# Formation energy, volume per atom and band gap for crystals of space group R3m that contain oxygen

For 10 crystals of space group R3m that contain oxygen, formation energy, volume per atom and band gap were calculated with PBE, using Quantum ESPRESSO 7.5.

| crystal | formation energy (eV/atom) | volume per atom (Å³) | band gap (eV) |
|---|---|---|---|
| SrHfCO | -1.45 | 15.2 | 0.990 |
| MgTiO3 | -2.66 | 12.1 | 2.322 |
| Mg3SiO5 | -2.62 | 11.2 | 2.487 |
| Zn3Cu2O5 | -0.98 | 12.1 | 0.000 |
| CaPt3PbO8 | -1.04 | 14.3 | 0.431 |
| V3IrO6 | -1.55 | 21.1 | 0.000 |
| CsLiNb2O6 | -2.38 | 14.3 | 2.988 |
| V3CrO6 | -1.91 | 18.7 | 0.000 |
| ZnCoTeO | -0.49 | 16.9 | 0.000 |
| MgCd4O5 | -1.28 | 16.1 | 0.000 |

A smaller volume per atom is mostly found in crystals whose band gap is larger. The trend fails for SrHfCO against Zn3Cu2O5. Band gap: 0.990 eV and 0.000 eV. Volume per atom: 15.2 Å³ and 12.1 Å³. So SrHfCO has the larger band gap, yet its volume per atom is larger. Of all crystals here, V3IrO6 has the largest volume per atom and Mg3SiO5 the smallest. PBE tends to overestimate volumes slightly, so the densities here are likely slightly too low.